## Shear modulus and volume per atom across a set of crystals of space group P-6m2

Below, 11 crystals of space group P-6m2 are compared by their shear modulus and volume per atom, each calculated with PET-OMAD-S as implemented in UPET 0.3.1.

| crystal | shear modulus (GPa) | volume per atom (Å³) |
|---|---|---|
| BaAlGe | 34 | 27.53 |
| Re6WMo | 86 | 14.85 |
| MgBe7 | 78 | 9.60 |
| WMo3N4 | 197 | 9.88 |
| CdPt2Sn | 27 | 19.89 |
| TaWMoAs3 | 99 | 16.20 |
| TaNb4CN4 | 179 | 10.78 |
| TaWBC | 81 | 12.99 |
| La2CdPtGe2 | 36 | 23.49 |
| Y5GaN6 | 44 | 15.96 |
| MgTiAl2N4 | 87 | 10.81 |

Among these crystals, WMo3N4 has the highest shear modulus at 197 GPa, while CdPt2Sn has the lowest at 27 GPa. In this set the volume per atom and the shear modulus pull in opposite directions: where the volume per atom is larger, the shear modulus is mostly lower. Not every crystal follows this pattern. Compare TaWMoAs3 and MgBe7, whose volume per atom values are 16.20 Å³ and 9.60 Å³, respectively. Although the volume per atom of TaWMoAs3 is larger, its shear modulus (99 GPa) is higher than that of MgBe7 (78 GPa). Although TaNb4CN4 and MgTiAl2N4 are almost identical in volume per atom (10.78 Å³ versus 10.81 Å³), they differ noticeably in shear modulus (179 GPa versus 87 GPa).